Table of band gaps for crystals of two elements

For 7 crystals of two elements, the band gaps were calculated with PBE0 in PySCF and are given in the table. Relaxation of the crystal structures had been carried out with r2SCAN+D3(BJ) in advance. The mean atomic mass column follows directly from the formula, not from the calculations.

| crystal | structure | band gap (eV) | mean atomic mass (u) |
|---|---|---|---|
| AuI | P4_2/ncm | 2.72 | 161.9 |
| AuBr | P4_2/ncm | 2.91 | 138.4 |
| TeI2 | rutile | 2.00 | 127.1 |
| AuCl | P4_2/ncm | 3.49 | 116.2 |
| AsI3 | R-3 | 3.50 | 113.9 |
| PBr3 | P6_3 | 4.74 | 67.7 |
| GeC | P6_3/mmc | 1.76 | 42.3 |

A band gap of 4.74 eV is calculated for PBr3, the largest value in the table. The smallest, 1.76 eV, belongs to GeC. For these crystals, the band gap shows no clear dependence on the mean atomic mass. For AuCl 3.49 eV, AuBr 2.91 eV, AuI 2.72 eV, differing only in one element taken down a group, each step lowers the band gap.